### Table of formation energy and density: crystals that contain thallium

For 8 crystals that contain thallium, the formation energy and density were calculated with r2SCAN, using VASP. The values are collected below.

| crystal | formation energy (eV/atom) | density (g/cm³) |
|---|---|---|
| Ca6MgTl (R-3m) | -0.108 | 2.82 |
| Li2TlSe2 (I4/mmm) | -0.852 | 5.65 |
| Mg4TlAg3 (Im-3m) | -0.147 | 6.78 |
| Nb4TlO5F (P4/mmm) | -2.380 | 7.58 |
| InTl7Te4 (P3m1) | -0.339 | 7.97 |
| La3ZnTl2 (P-3m1) | -0.463 | 8.18 |
| TlSb2 (P6/mmm) | 0.113 | 8.54 |
| TlAuPd2 (Pm-3m) | -0.148 | 14.63 |

The density is highest for TlAuPd2 (14.63 g/cm³) and lowest for Ca6MgTl (2.82 g/cm³). There is no clear connection here between the density and the formation energy.